**Crystals that contain titanium: calculated maximum atomic spin moments**

In the table below are the maximum atomic spin moments of 12 crystals that contain titanium. These values were not taken from elsewhere but calculated by us with WC in SIESTA. All calculations start from structures that had previously been relaxed with PBE. The mean atomic mass depends only on the formula, so it is not an outcome of the calculations.

```
crystal,structure,mean atomic mass (u),max. spin moment of an atom (μB)
TiVO4,Pmn2_1,27.13,0.935
TiVO4,I-4m2,27.13,0.946
TiAl4Co2Mo,Pmm2,46.20,1.023
Ti2Nb3CrN6,Cm,42.54,2.236
ZrTiNbO6,P3m1,36.44,0.464
TiFeSb4,I422,98.46,2.402
Ti2CoSi,F-43m,45.69,1.484
TiCrO4,Cmmm,27.31,2.038
Hf2TiMoSi2,P2_1/m,92.83,0.397
Zr2TiSe6,Immm,78.24,0.578
YTiAl2O6,P-3m1,28.67,0.910
TiVO4,Imm2,27.13,0.949
```

Within this set, the mean atomic mass does not follow the maximum atomic spin moment in any recognisable way.